Computed maximum atomic spin moment and density of states near the Fermi level across crystals that contain iron

The table below lists the maximum atomic spin moment and density of states near the Fermi level of 12 crystals that contain iron, all calculated with WC in GPAW. All calculations start from structures relaxed earlier with PBEsol.

| crystal | max. spin moment of an atom (μB) | DOS within 0.2 eV of the Fermi level (states/eV per atom) |
|---|---|---|
| MnFe3 (P4/mmm) | 2.3 | 1.02 |
| Fe3N (P6_322) | 1.9 | 0.94 |
| FeCo2Pd (P4/mmm) | 2.7 | 0.91 |
| Fe3Sn (Fm-3m) | 2.5 | 0.85 |
| ScHfFe4 (F-43m) | 1.7 | 0.82 |
| MnFeNi5Pt (P4/mmm) | 3.2 | 0.71 |
| Fe3Ni2Pt (Cmmm) | 2.6 | 0.63 |
| FeCoB2 (Pmc2_1) | 1.0 | 0.58 |
| LaFeO3 (R-3c) | 2.5 | 0.55 |
| FeNiB2 (Amm2) | 0.9 | 0.45 |
| FeCu2SnS4 (I-42m) | 2.8 | 0.39 |
| ScTi2FeO6 (R3) | 3.3 | 0.37 |

The density of states near the Fermi level spans from 0.37 states/eV per atom for ScTi2FeO6 up to 1.02 states/eV per atom for MnFe3. In this table, the maximum atomic spin moment and the density of states near the Fermi level show no clear relation to each other.